**Ionisation energy and surface energy across films with (11-20) faces**

What we had here were 7 films with (11-20) faces, and for each of them we calculated the ionisation energy and surface energy with PBEsol, using VASP.

| crystal | crystal structure | film | ionisation energy (eV) | surface energy (J/m²) |
|---|---|---|---|---|
| YScAl2N4(11-20) | R-3m | 7.8 Å | 3.4 | 2.4 |
| VGaC2(11-20) | P6_3mc | 5.0 Å | 4.5 | 2.1 |
| GaInSbAs(11-20) | R3m | 10.8 Å | 4.7 | 0.6 |
| CdGeN2(11-20) | P3m1 | 6.6 Å | 5.2 | 0.7 |
| CrAgTeSe(11-20) | R3m | 4.3 Å | 5.3 | 0.3 |
| LaAlH6(11-20) | R-3m | 6.4 Å | 5.3 | 0.5 |
| Zn5Se2S3(11-20) | R3m | 7.7 Å | 6.0 | 0.4 |

As a tendency rather than a strict rule, the crystals with the higher ionisation energies had the lower surface energies. CdGeN2(11-20) and GaInSbAs(11-20) were among the cases that broke the trend. With 5.2 eV, CdGeN2(11-20) had an ionisation energy that was higher than the 4.7 eV of GaInSbAs(11-20), and still its surface energy of 0.7 J/m² was higher than the 0.6 J/m² of GaInSbAs(11-20). Zn5Se2S3(11-20) stood out with the highest ionisation energy of the set, 6.0 eV, and YScAl2N4(11-20) with the lowest ionisation energy, 3.4 eV.